The elastic constant C33 and formation energy of 13 crystals of space group I4/mmm were computed with PET-OMat-S. UPET was used for all runs, and the table shows the results.

| crystal | C33 (GPa) | formation energy (eV/atom) |
|---|---|---|
| Co2NiAg | 210 | 0.322 |
| Ni2Cu2Ru | 222 | 0.180 |
| Cu2Ir | 210 | 0.145 |
| Al4In | 82 | 0.091 |
| In3Sn | 42 | -0.008 |
| Fe2Pd3 | 182 | -0.030 |
| ZrAl8 | 157 | -0.120 |
| CdCu2S2 | 92 | -0.125 |
| Mg2FeNi4RhC2 | 380 | -0.166 |
| Cu2PbS2 | 99 | -0.254 |
| TaAl3 | 257 | -0.322 |
| Cd4SnSe5 | 101 | -0.470 |
| Sc2InN3 | 284 | -1.189 |

- The elastic constant C33 does not follow the formation energy in any clear way here.
- The 3 crystals that contain nickel have a mean elastic constant C33 of 271 GPa. The others have a mean of 151 GPa.
- At the top of the range in elastic constant C33 is Mg2FeNi4RhC2, with 380 GPa. At the bottom is In3Sn, with 42 GPa.